The table lists the transverse speed of sound, Poisson's ratio, longitudinal speed of sound and elastic constant C12 of 12 crystals that contain rhodium, calculated with PET-OMAD-S in UPET.

| crystal | transverse speed of sound (km/s) | Poisson's ratio | longitudinal speed of sound (km/s) | C12 (GPa) |
|---|---|---|---|---|
| Ta2Rh (I4/mcm) | 1.88 | 0.38 | 4.34 | 193.8 |
| LiLa2Rh2 (P4/mbm) | 1.58 | 0.38 | 3.56 | 61.3 |
| CuRh2N2Cl2 (R3m) | 2.33 | 0.37 | 5.12 | 91.7 |
| TiRhSb (half-Heusler) | 2.53 | 0.33 | 5.02 | 103.7 |
| NaTl2RhF6 (Fm-3m) | 1.60 | 0.33 | 3.17 | 27.8 |
| RhSe2 (Pa-3) | 2.47 | 0.33 | 4.86 | 86.8 |
| Rh2O3 (R-3c) | 3.54 | 0.32 | 6.89 | 197.8 |
| ZnRh (CsCl type) | 2.76 | 0.31 | 5.29 | 157.1 |
| CuRh3 (P-6m2) | 3.11 | 0.30 | 5.83 | 153.4 |
| NbAlRh2 (P4/mmm) | 3.20 | 0.29 | 5.93 | 112.4 |
| Ti2Al2RhRu3 (P4/mmm) | 3.48 | 0.28 | 6.32 | 142.2 |
| RhSb3 (Im-3) | 2.55 | 0.26 | 4.47 | 45.1 |

In most cases, the longitudinal speed of sound is higher where the elastic constant C12 is higher. Ta2Rh has a higher elastic constant C12 than CuRh2N2Cl2 (193.8 GPa against 91.7 GPa). Its longitudinal speed of sound is nevertheless lower: 4.34 km/s against 5.12 km/s.